Using HSE06 as implemented in VASP 6.6.1, the ionisation energy and net spin moment per atom were computed for 13 single layers. The table summarizes these values. The atomic positions and cell shapes were optimized in advance with another method, r2SCAN.

\begin{tabular}{lrr}
\hline
crystal & ionisation energy (eV) & net moment per atom (μB) \\
\hline
MnBi2Te4 & 5.31 & 0.71 \\
Mg2Fe2I5BrCl2 & 6.48 & 0.67 \\
CrPS4 & 6.64 & 0.50 \\
Cr2AsPS8 & 6.73 & 0.50 \\
TiBr3 & 6.78 & 0.25 \\
CrAsS4 & 6.81 & 0.50 \\
MgFeBr3Cl & 7.29 & 0.67 \\
NiBr2 & 7.33 & 0.67 \\
Cr2IBr3Cl2 & 7.45 & 0.75 \\
CrClO & 7.66 & 1.00 \\
Zn3NiBr8 & 7.72 & 0.17 \\
CoCl2 & 8.10 & 1.00 \\
CuF2 & 9.85 & 0.33 \\
\hline
\end{tabular}

Although CrClO and Zn3NiBr8 are almost equal in ionisation energy, at 7.66 eV and 7.72 eV, their net spin moment per atom differs markedly: 1.00 μB against 0.17 μB. Knowing the ionisation energy of a crystal in this table does not allow a reliable guess at its net spin moment per atom. If the table is divided into the 5 crystals that contain chlorine and the others, the mean net spin moment per atom of the two groups is 0.82 μB and 0.45 μB respectively.